Log entry, point defects in crystals that contain sulfur: change in volume per atom, distance to the site's neighbours and maximum gap near the Fermi level

The table below lists the change in volume per atom, distance to the site's neighbours and maximum gap near the Fermi level of 10 point defects in crystals that contain sulfur, all calculated with PBEsol in SIESTA 5.4.2.

| crystal | crystal structure | defect | change in volume (%) | mean distance to neighbours (Å) | max. gap near the Fermi level (eV) |
|---|---|---|---|---|---|
| Cd3HgS4 | Amm2 | Ag-doped, cell of 32 atoms | -0.8 | 2.475 | 0.72 |
| GaCuHg2S4 | I-4 | 10% Ag | -0.7 | 2.503 | 0.20 |
| Ag4SO | P-43m | N-doped, cell of 24 atoms | -0.5 | 2.000 | 0.78 |
| TaCu3S4 | P-43m | 8.33% Zn | 0.2 | 2.405 | 1.82 |
| ZnS | P6_3mc | W-doped, cell of 32 atoms | 0.5 | 2.308 | 1.92 |
| Zn3Al2S6 | R3 | 16.7% P | 0.5 | 2.338 | 2.69 |
| Zn4SeS3 | P3m1 | 8.33% As | 0.8 | 2.397 | 1.49 |
| ZrHfS4 | P2_1/m | Sb-doped, cell of 24 atoms | 1.6 | 2.700 | 0.69 |
| Zn2SeS | P-4m2 | 25% Al, +0.5% biaxial strain in the (001) plane | 2.6 | 2.408 | 1.59 |
| Zn3SeS2 | R3m | 25% Cl | 5.4 | 2.628 | 0.36 |

The distance to the site's neighbours ranges from 2.000 Å for N-doped Ag4SO up to 2.700 Å for Sb-doped ZrHfS4. Where the distance to the site's neighbours is larger, the maximum gap near the Fermi level is usually smaller. Take TaCu3S4 with 8.33% Zn (distance to the site's neighbours 2.405 Å, maximum gap near the Fermi level 1.82 eV) and N-doped Ag4SO (distance to the site's neighbours 2.000 Å, maximum gap near the Fermi level 0.78 eV). The first has the larger distance to the site's neighbours, but its maximum gap near the Fermi level is larger, which goes against the trend. Sb-doped ZrHfS4 and GaCuHg2S4 with 10% Ag likewise do not follow the tendency. Although Sb-doped ZrHfS4 has the larger distance to the site's neighbours of the two (2.700 Å versus 2.503 Å), Sb-doped ZrHfS4 has a larger maximum gap near the Fermi level, with 0.69 eV versus 0.20 eV for GaCuHg2S4 with 10% Ag.